# Maximum atomic spin moment and electron affinity of single layers

Here are 8 single layers. Their maximum atomic spin moment and electron affinity were calculated with HSE06 in VASP 6.6.1. The crystal structures used here were relaxed with PBEsol first.

```
crystal,max. spin moment of an atom (μB),electron affinity (eV)
CoF2,2.77,3.4
NiBr2,1.57,3.9
CdNi2Br6,1.58,3.9
CoCl2,2.65,3.9
CrBrO,2.92,4.0
CrPS4,2.97,4.4
Na2ReI3Br3,2.66,4.6
CuF2,0.81,5.0
```

The electron affinity ranges from 3.4 eV for CoF2 to 5.0 eV for CuF2. Sorting by the electron affinity does not sort the maximum atomic spin moment in any clear way.